This table brings together 12 films that contain gallium and their minimum direct gap and ionisation energy. The numbers come from rSCAN calculations run in GPAW. The structures used here come from an earlier relaxation with PBEsol.

```
crystal           crystal structure    film  minimum direct gap (eV)  ionisation energy (eV)
GaInTeS(100)                 Pmn2_1   8.2 Å                     0.90                   5.637
GaAs(10-10)                wurtzite   6.9 Å                     1.47                   5.274
Ga4Sb2AsP(010)                   Cm   8.3 Å                     1.55                   5.106
AlGa2As3(100)                  Imm2  10.1 Å                     1.55                   5.391
LiGaS2(10-10)                 P-3m1  18.3 Å                     1.83                   6.669
GaP(110)                zinc blende   9.6 Å                     1.92                   5.657
AlGa3SbAs3(010)                  Cm   4.1 Å                     1.93                   5.489
GaInS3(010)                      Cc   6.7 Å                     2.00                   6.740
AlGa2AsP2(11-20)               P3m1   3.9 Å                     2.36                   5.924
Sc2GaInO6(10-10)              P-3m1  11.7 Å                     2.60                   5.667
Ga2O3(0001)                    R-3c   4.5 Å                     3.03                   6.561
AlGaO3(100)                    C2/m  17.5 Å                     3.90                   7.257
```

No crystal here goes above the minimum direct gap of AlGaO3(100), which is 3.90 eV, or below that of GaInTeS(100), which is 0.90 eV. On the whole, crystals with a higher ionisation energy also have a larger minimum direct gap, though not every pair follows this. Not every crystal fits, though. LiGaS2(10-10) has a higher ionisation energy than Sc2GaInO6(10-10) (6.669 eV against 5.667 eV), yet a smaller minimum direct gap (1.83 eV against 2.60 eV). The ionisation energy of GaInTeS(100), 5.637 eV, is very close to that of Sc2GaInO6(10-10), 5.667 eV. Their minimum direct gap is not: 0.90 eV for GaInTeS(100) and 2.60 eV for Sc2GaInO6(10-10). The mean minimum direct gap is 3.18 eV among the 3 crystals that contain oxygen, compared with 1.72 eV among the rest.